Lead-doped crystals that contain selenium with their computed change in volume per atom, substitution energy and distance to the site's neighbours

We calculated the change in volume per atom, substitution energy and distance to the site's neighbours for 12 lead-doped crystals that contain selenium using r2SCAN+rVV10 in the unnamed code, and the results are gathered in the table.

| crystal | crystal structure | defect | change in volume (%) | substitution energy (eV) | mean distance to neighbours (Å) |
|---|---|---|---|---|---|
| Cu3PSe4 | Pmn2_1 | Pb-doped, cell of 32 atoms | 4.33 | 0.8 | 2.92 |
| TiSe2 | CdI2 type | Pb-doped, cell of 27 atoms | 3.68 | 4.3 | 2.78 |
| SrYCuSe3 | Cmcm | Pb-doped, cell of 36 atoms | 3.20 | 3.1 | 2.89 |
| Ga2Ag2TeSe3 | Fmm2 | Pb-doped, cell of 32 atoms | 1.69 | 1.1 | 2.97 |
| In3AgP2Se2 | P-4m2 | Pb-doped, cell of 32 atoms | 1.45 | 1.6 | 2.70 |
| Ga2In2Se3S | P3m1 | Pb-doped, +1% biaxial strain in the (0001) plane, cell of 32 atoms | 0.86 | 1.5 | 2.82 |
| Hf2SnSe3S3 | P3m1 | Pb-doped, cell of 36 atoms | 0.76 | 1.3 | 2.68 |
| HgSe | P3_221 | Pb-doped, cell of 24 atoms | 0.46 | -0.4 | 2.97 |
| Sb2TeSe2 | R3m | Pb-doped, cell of 35 atoms | 0.37 | -0.5 | 3.05 |
| Bi3SbTe5Se | Cm | Pb-doped, cell of 40 atoms | -0.01 | -0.3 | 3.18 |
| Sb2Te2Se | R-3m | Pb-doped, cell of 35 atoms | -0.02 | -0.4 | 3.11 |
| BiSbTe2Se | P1 | Pb-doped, cell of 30 atoms | -0.65 | -0.1 | 3.10 |

Looking down the table, you will see that a lower substitution energy mostly comes with a larger distance to the site's neighbours, although not in every case. There are exceptions, Pb-doped SrYCuSe3 among them. Its distance to the site's neighbours (2.89 Å) is larger than that of Pb-doped Hf2SnSe3S3 (2.68 Å), while its substitution energy (3.1 eV) is higher than that of Pb-doped Hf2SnSe3S3 (1.3 eV).

The largest distance to the site's neighbours in the table belongs to Pb-doped Bi3SbTe5Se, at 3.18 Å. At the other end, Pb-doped Hf2SnSe3S3 has the smallest distance to the site's neighbours, at 2.68 Å. For the 4 entries that contain antimony, the distance to the site's neighbours averages 3.11 Å. For all other entries the average is 2.84 Å.